Point defects in crystals that contain oxygen: calculated maximum gap near the Fermi level and distance to the site's neighbours

The table below lists the maximum gap near the Fermi level and distance to the site's neighbours of 15 point defects in crystals that contain oxygen, as calculated with BEEF-vdW in VASP 6.6.1.

```
crystal  crystal structure                      defect  max. gap near the Fermi level (eV)  mean distance to neighbours (Å)
WO3                 P4/ncc  Lu-doped, cell of 32 atoms                                 0.3                            2.148
ZnO               wurtzite  Te-doped, cell of 36 atoms                                 1.1                            2.368
Ba3SiO5             I4/mcm  Se-doped, cell of 36 atoms                                 3.7                            2.253
Y2Si2O7               C2/m  Sc-doped, cell of 33 atoms                                 4.8                            2.154
GaInO3            P6_3/mmc  Ni-doped, cell of 40 atoms                                 0.3                            1.954
SrTiO3              I4/mcm  Ag-doped, cell of 40 atoms                                 1.0                            2.088
MgAl2O4               Cmcm  Se-doped, cell of 70 atoms                                 3.3                            2.287
TiO2              I4_1/amd  Ge-doped, cell of 54 atoms                                 2.2                            1.927
LiTaO3                 R3c                    12.5% Ga                                 3.2                            2.008
SiO2                P3_221  Cd-doped, cell of 54 atoms                                 4.8                            2.106
ZnSiO3                 R-3  In-doped, cell of 40 atoms                                 2.9                            2.133
SnO2                  Pbcn   H-doped, cell of 24 atoms                                 1.4                            2.224
HfO2                Pca2_1                     12.5% Y                                 4.4                            2.310
LaGaO3                R-3c  Al-doped, cell of 40 atoms                                 3.5                            1.940
MgO              rock salt  Se-doped, cell of 54 atoms                                 1.9                            2.321
```

For Lu-doped WO3 and In-doped ZnSiO3, the distance to the site's neighbours differs only slightly (2.148 Å against 2.133 Å), whereas the maximum gap near the Fermi level differs markedly (0.3 eV against 2.9 eV). From these data, no systematic connection between distance to the site's neighbours and maximum gap near the Fermi level can be identified. Separating the 4 crystals that contain silicon from the rest gives mean maximum gaps near the Fermi level of 4.0 eV and 2.1 eV, respectively.